**Computed substitution energy, distance to the site's neighbours and change in volume per atom for point defects in crystals that contain magnesium**

This entry gives the calculated substitution energy, distance to the site's neighbours and change in volume per atom for 14 point defects in crystals that contain magnesium, obtained with PBE in VASP 6.6.1.

| crystal | crystal structure | defect | substitution energy (eV) | mean distance to neighbours (Å) | change in volume (%) |
|---|---|---|---|---|---|
| Mg2SiSnN4 | I-4 | C-doped, cell of 32 atoms | 3.612 | 1.85 | 1.115 |
| Mg4SiSnO8 | F-43m | Ga-doped, cell of 28 atoms | 3.691 | 2.12 | 1.799 |
| MgO | rock salt | N-doped, cell of 54 atoms | 6.004 | 2.14 | 0.584 |
| MgSn2PbO6 | R3 | N-doped, cell of 30 atoms | 4.291 | 2.15 | -0.168 |
| MgZnO2 | P3m1 | F-doped, cell of 36 atoms | 0.347 | 2.19 | 1.881 |
| Mg2ScGa3O8 | Cm | Pb-doped, cell of 28 atoms | 4.384 | 2.22 | 6.596 |
| MgHf2IN3 | P4/mmm | Zn-doped, cell of 28 atoms | 2.256 | 2.26 | -0.084 |
| Mg3SeO2 | P-3m1 | F-doped, cell of 24 atoms | 1.157 | 2.42 | 4.036 |
| Mg2PCl | R3m | Se-doped, +1.2% biaxial strain in the (0001) plane, cell of 28 atoms | 0.472 | 2.62 | 1.819 |
| MgZnCd2Te4 | I-4 | Cu-doped, cell of 32 atoms | 1.400 | 2.65 | -2.137 |
| Mg4SiGe | P4/mmm | Cu-doped, cell of 24 atoms | 0.960 | 2.70 | -1.827 |
| MgCuAs | P4/nmm | Pt-doped, cell of 24 atoms | -0.524 | 2.77 | 0.903 |
| Mg4P2Se | P4/mmm | Bi-doped, cell of 28 atoms | 0.807 | 2.85 | 2.124 |
| MgRuSn4 | I4/mcm | Pt-doped, cell of 24 atoms | 0.090 | 2.93 | 2.218 |

In most pairs of crystals, the one with the larger distance to the site's neighbours has the lower substitution energy. One exception involves Cu-doped MgZnCd2Te4 and F-doped MgZnO2. The distance to the site's neighbours of Cu-doped MgZnCd2Te4 (2.65 Å) exceeds that of F-doped MgZnO2 (2.19 Å), while its substitution energy (1.400 eV) is higher than that of F-doped MgZnO2 (0.347 eV). The defects are neutral, and their energies refer to atoms exchanged with the pure elements.